**Table of densities for crystals of three elements**

The following table gives densities for 17 crystals of three elements, as calculated by VASP at the PBE level. Mean atomic mass is derived from the formula, not from the calculations.

| crystal | structure | mean atomic mass (u) | density (g/cm³) |
|---|---|---|---|
| ZnRh2O4 | spinel | 48 | 7.0 |
| CoNi2Si6 | Immm | 38 | 4.9 |
| SrPdPt | P-4m2 | 130 | 10.5 |
| PdIrRe6 | P-6m2 | 177 | 19.9 |
| SrZrN2 | R-3m | 52 | 5.8 |
| LuGaO3 | P6_3/mmc | 59 | 7.8 |
| Ga2Cu2Pt | R3m | 92 | 10.5 |
| Li4BrCl3 | Cmmm | 27 | 2.5 |
| Si3Sn2C5 | Cm | 38 | 5.0 |
| ZrSi4Ge5 | R3m | 57 | 4.0 |
| SiGe2Sn | R3m | 73 | 4.7 |
| InBiF4 | P2_1 | 67 | 5.0 |
| Ta3NbSi4 | Pmm2 | 94 | 9.7 |
| TiWO5 | Pmm2 | 45 | 5.5 |
| MgIn2N2 | R-3m | 56 | 6.3 |
| Pb2SeS | Imma | 131 | 7.6 |
| Mg5Cu2O7 | I4/mmm | 26 | 4.5 |

Density ranges from 2.5 g/cm³ for Li4BrCl3 to 19.9 g/cm³ for PdIrRe6. Mean atomic mass and density tend to rise together across the table. The tendency does not hold for SiGe2Sn compared with ZnRh2O4. Although SiGe2Sn has the higher mean atomic mass (73 u, against 48 u for ZnRh2O4), its density of 4.7 g/cm³ is lower than the 7.0 g/cm³ of ZnRh2O4. Density is lower for SiGe2Sn than for ZnRh2O4. The atoms of SiGe2Sn are heavier, so this is due to their larger volume per atom: 25.8 Å³ against 11.4 Å³.